# Calculated ionisation energy, electron affinity and band gap of films that contain oxygen

The table below lists the ionisation energy, electron affinity and band gap of 7 films that contain oxygen, as they were calculated with revPBE in VASP 6.6.1. The atomic positions and cells had been relaxed with PBEsol before the present calculations were made.

\begin{tabular}{lrrrrr}
\hline
crystal & crystal structure & film & ionisation energy (eV) & electron affinity (eV) & band gap (eV) \\
\hline
LaTaO4(001) & P2\_1/c & 3.8 Å & 5.8 & 1.5 & 4.2 \\
GaInO3(0001) & R-3 & 18.8 Å & 6.0 & 4.2 & 1.8 \\
YAlO3(100) & Pnma & 8.0 Å & 6.1 & 2.5 & 3.6 \\
HfSnO4(010) & P2\_1/m & 6.9 Å & 6.6 & 3.8 & 2.9 \\
CaLi2SiO4(100) & I-42m & 12.6 Å & 6.7 & 2.6 & 4.1 \\
TiO2(010) & Pbcn & 11.0 Å & 7.0 & 4.3 & 2.7 \\
HfSiO4(010) & Cmmm & 13.0 Å & 7.1 & 5.5 & 1.6 \\
\hline
\end{tabular}

As a tendency, the electron affinity increased along with the ionisation energy across the table. One exception was CaLi2SiO4(100): its ionisation energy was higher than that of GaInO3(0001) (6.7 eV against 6.0 eV), yet its electron affinity, 2.6 eV, was smaller than the 4.2 eV of GaInO3(0001). The values of the ionisation energy spanned the range between LaTaO4(001), with 5.8 eV, and HfSiO4(010), with 7.1 eV.